Calculations with PBE in VASP supply the maximum atomic spin moment and density of states near the Fermi level of the 11 crystals that contain arsenic gathered in the following table.

| crystal | max. spin moment of an atom (μB) | DOS within 0.2 eV of the Fermi level (states/eV per atom) |
|---|---|---|
| Mn2SbAs (P-6m2) | 3.03 | 0.6 |
| VMnAs2 (P-3m1) | 2.85 | 0.7 |
| LaCo2As2 (I4/mmm) | 0.79 | 0.6 |
| CrAs (NiAs type) | 2.54 | 0.6 |
| KCr2As2 (I4/mmm) | 2.58 | 0.4 |
| LaNi2As2 (P4/nmm) | 0.00 | 0.4 |
| MnCoAs2 (Pmn2_1) | 1.61 | 0.8 |
| Mn2As (P4/nmm) | 3.05 | 0.5 |
| KMn2As2 (I4/mmm) | 2.04 | 0.7 |
| Al2FeCoAs2 (R-3m) | 0.37 | 0.7 |
| KMoAsCl2 (P-6m2) | 1.24 | 0.2 |

Across these crystals, the maximum atomic spin moment does not follow the density of states near the Fermi level in any evident way. For the 5 crystals that contain manganese, the maximum atomic spin moment averages 2.52 μB, whereas the other crystals average 1.25 μB.